### Densities of states near the Fermi level calculated for crystals that contain phosphorus

For 9 crystals that contain phosphorus, the densities of states near the Fermi level were computed at the revPBE level with FLEUR. The results are collected in the table. All crystal structures had first been relaxed with PBEsol before the values were calculated. The mean atomic mass given in the table is derived from the formula, not from the calculations.

```
crystal           DOS within 0.2 eV of the Fermi level (states/eV per atom)  mean atomic mass (u)
NbP (WC type)                                                          0.25                 61.94
CaRu2P2 (I4/mmm)                                                       0.28                 60.83
GaP (NiAs type)                                                        0.36                 50.35
LaNi2P2 (I4/mmm)                                                       0.37                 63.65
CaFe2P2 (I4/mmm)                                                       0.41                 42.74
GaIn3P4 (Cmmm)                                                         0.52                 67.26
Li2Fe2AsP (P4mm)                                                       0.56                 38.58
TaNb4P5 (C2/m)                                                         0.60                 70.74
Fe4P (Pm-3m)                                                           1.04                 50.87
```

The mean atomic mass and the density of states near the Fermi level do not appear to be related in any clear way here. Of all entries, the density of states near the Fermi level is highest for Fe4P (1.04 states/eV per atom) and lowest for NbP (0.25 states/eV per atom).